# Work function and density of states near the Fermi level of films with (111) faces

The work function and density of states near the Fermi level shown for the following 7 films with (111) faces were obtained by calculation, with PBEsol as the method and Quantum ESPRESSO as the code. The crystal structures had been relaxed with PBE before these calculations.

```
crystal       crystal structure                     film  work function (eV)  DOS within 0.2 eV of the Fermi level (states/eV per atom)
Pd(111)                     fcc                    9.1 Å               5.435                                                       2.35
Ti(111)                     fcc                    4.7 Å               4.379                                                       2.14
Ni2Pd(111)                    –  12 Å, Pd at the surface               5.332                                                       1.52
NbRu3(111)           Cu3Au type                    6.7 Å               4.819                                                       1.33
Ni3Si(111)           Cu3Au type                    8.1 Å               5.083                                                       1.03
Ti2H3Cl(111)                  –  10 Å, Cl at the surface               3.870                                                       0.50
Al2Pd(111)         antifluorite                    6.9 Å               4.284                                                       0.46
```

On the whole, the work function and the density of states near the Fermi level rise together: a larger work function mostly goes with a higher density of states near the Fermi level. For Ni3Si(111) and Ti(111), the relation is reversed. The work function of Ni3Si(111) is larger (5.083 eV against 4.379 eV), but its density of states near the Fermi level is lower (1.03 states/eV per atom against 2.14 states/eV per atom). At 2.35 states/eV per atom, the density of states near the Fermi level of Pd(111) is the highest in the set. At the other end is Al2Pd(111), with 0.46 states/eV per atom.